Fermi velocity and maximum atomic spin moment of crystals of two elements

For 8 crystals of two elements we calculated the Fermi velocity and maximum atomic spin moment with r2SCAN, using VASP 6.6.1, and collected the results in the table below.

| crystal | structure | mean Fermi velocity (×10⁵ m/s) | max. spin moment of an atom (μB) |
|---|---|---|---|
| MnPt | P4/mmm | 9.90 | 4.09 |
| MnAs | NiAs type | 5.62 | 3.76 |
| TaFe3 | Fm-3m | 4.27 | 2.79 |
| GaFe | CsCl type | 3.64 | 2.42 |
| CoNi | NiAs type | 3.47 | 1.88 |
| MnB | Cmcm | 3.37 | 2.29 |
| FeW3 | Fm-3m | 3.32 | 2.52 |
| NiO | zinc blende | 2.08 | 1.60 |

Across the table, a higher Fermi velocity tends to go with a larger maximum atomic spin moment. CoNi and FeW3 go against this tendency. CoNi has the higher Fermi velocity of the two (3.47 ×10⁵ m/s against 3.32 ×10⁵ m/s), yet its maximum atomic spin moment (1.88 μB) is smaller than that of FeW3 (2.52 μB). If you separate the 3 crystals that contain manganese from the others, their mean Fermi velocity is 6.30 ×10⁵ m/s, against 3.36 ×10⁵ m/s for the remainder. The highest Fermi velocity here is that of MnPt, 9.90 ×10⁵ m/s, and the lowest is that of NiO, 2.08 ×10⁵ m/s.